# Calculated band gaps of crystals that contain lanthanum

For 12 crystals that contain lanthanum we calculated the band gaps with PBE0@PBE, using GPAW. The results are collected in the table below. Prior to these calculations, all structures were relaxed with r2SCAN. Unlike the other columns, the mean atomic mass is obtained from the formula rather than from the calculations.

```
crystal,band gap (eV),mean atomic mass (u)
Cs2LiLaBr6 (Fm-3m),6.35,89
NaLaHf2O6 (P4/mmm),6.08,61
LaTaO4 (Cmc2_1),5.98,64
LaLuAl2O6 (P-3m1),5.97,46
La2WO6 (P2_12_12_1),5.89,62
La3NbO7 (Cmcm),5.53,57
La3Y3Nb2O14 (C2),5.53,50
La3AlO6 (Amm2),5.43,54
Cs2LiLaI6 (Fm-3m),5.07,117
LaLuO3 (cubic perovskite),4.97,72
LaNbSn2O6 (R-3),4.24,57
La2HfS2N2 (P-6m2),1.77,78
```

At 6.35 eV, the band gap of Cs2LiLaBr6 is the largest in the set. The smallest value, 1.77 eV, belongs to La2HfS2N2. The data show no consistent trend linking the band gap to the mean atomic mass. Averaged over the 9 crystals that contain oxygen, the band gap is 5.51 eV. For the other crystals the mean is 4.40 eV.